Table of ionisation energy, electron affinity and minimum direct gap for sheets that contain cadmium

Below are 9 sheets that contain cadmium. For each, the ionisation energy, electron affinity and minimum direct gap were calculated with HSE06, using VASP. The structures used here come from an earlier relaxation with PBE+D3(BJ).

| crystal | form | ionisation energy (eV) | electron affinity (eV) | minimum direct gap (eV) |
|---|---|---|---|---|
| MgCdBr2Cl2 | single layer | 8.1 | 3.197 | 5.0 |
| MgCdCl4 | 2 layers | 8.8 | 3.283 | 5.6 |
| Cd2AsI | single layer | 4.6 | 3.502 | 1.1 |
| ZnCdP2S6 | 2 layers | 6.8 | 3.559 | 3.6 |
| CdPbI4 | 2 layers | 6.7 | 3.604 | 3.3 |
| CdI2 | 2 layers | 6.9 | 3.624 | 3.5 |
| CdCl2 | parallel, Cl over a deeper Cl | 8.9 | 3.767 | 5.2 |
| CdBr2 | 3 layers | 8.0 | 3.846 | 4.2 |
| CdF2 | turned 180°, F over F | 10.4 | 4.712 | 5.7 |

Crystals with a higher ionisation energy tend to have a larger minimum direct gap as well. The rule is not strict. CdI2 is an exception. Its ionisation energy is higher than that of ZnCdP2S6 (6.9 eV against 6.8 eV). Yet its minimum direct gap, 3.5 eV, is smaller than that of ZnCdP2S6, 3.6 eV.

The ionisation energy reaches its maximum for CdF2 and its minimum for Cd2AsI. The two values are 10.4 eV and 4.6 eV. On average, the ionisation energy is 6.1 eV for the 3 crystals that contain iodine, and 8.5 eV for the rest.